Here you will find calculated values of the minimum direct gap and formation energy for 10 crystals that contain selenium. The calculations were done with PBEsol in VASP 6.6.1. The mean atomic mass in the table is not a result of the calculations. It follows directly from the chemical formula.

```
crystal        structure  minimum direct gap (eV)  formation energy (eV/atom)  mean atomic mass (u)
Bi2Se3              Pnma                    0.894                     -0.3600                 131.0
CdPb2Se2S           Immm                    0.864                     -0.5098                 119.5
Cs2Se               Fdd2                    2.212                     -1.0237                 114.9
Zn3BeCd3Se7          R3m                    0.792                     -0.5827                  78.2
Sn2SeS3             R-3m                    0.621                     -0.4240                  68.8
Mg2ZnCdSe4            Pm                    1.331                     -0.8992                  67.8
Ge2SeS            Pmc2_1                    0.837                     -0.2389                  64.1
CoCuSeO              R3m                    0.505                     -0.3793                  54.4
Mg3Zn2CdSe3S3       P31m                    1.733                     -1.0099                  54.1
Sr2TeSeO6             Pm                    2.692                     -1.9988                  47.8
```

Sr2TeSeO6 has the largest minimum direct gap in this set, 2.692 eV, while CoCuSeO has the smallest, 0.505 eV. In most cases, a crystal whose minimum direct gap is larger has a formation energy that is lower, although there are exceptions. Not every pair follows the trend. Bi2Se3, whose minimum direct gap is larger than that of Zn3BeCd3Se7 (0.894 eV versus 0.792 eV), has a formation energy of -0.3600 eV/atom, which is higher than the -0.5827 eV/atom found for Zn3BeCd3Se7.